The table holds 10 films that contain nitrogen. It lists their ionisation energy and mean nearest-neighbour distance. VASP was used to compute these with HSE06.

| crystal | crystal structure | film | ionisation energy (eV) | mean nearest-neighbour distance (Å) |
|---|---|---|---|---|
| AlBN2(11-20) | R3m | 4.3 Å | 5.550 | 1.5663 |
| SiN2(110) | Pa-3 | 6.3 Å | 6.346 | 1.5787 |
| GaBN2(11-20) | P3m1 | 7.2 Å | 5.867 | 1.5990 |
| ScBN2(11-20) | P3m1 | 6.1 Å | 3.205 | 1.6078 |
| SiGeN2O(010) | Cc | 8.5 Å | 7.405 | 1.6725 |
| AlBPN(11-20) | P3m1 | 4.7 Å | 5.907 | 1.6785 |
| Mg3BN3(110) | P4/mmm | 6.5 Å | 4.449 | 1.7401 |
| TaNO(110) | P2_1/c | 3.5 Å | 6.371 | 1.9096 |
| InAlN2(010) | Pna2_1 | 16.6 Å | 6.234 | 1.9272 |
| ScGaN2(10-10) | R-3m | 3.6 Å | 4.703 | 1.9590 |

Of all crystals here, SiGeN2O(010) has the highest ionisation energy. Its value is 7.405 eV. The lowest ionisation energy is that of ScBN2(11-20), at 3.205 eV. Knowing the ionisation energy does not help to predict the mean nearest-neighbour distance for these crystals. Among the crystals here, 5 contain boron. For these, the ionisation energy averages 4.996 eV. For all others it averages 6.212 eV.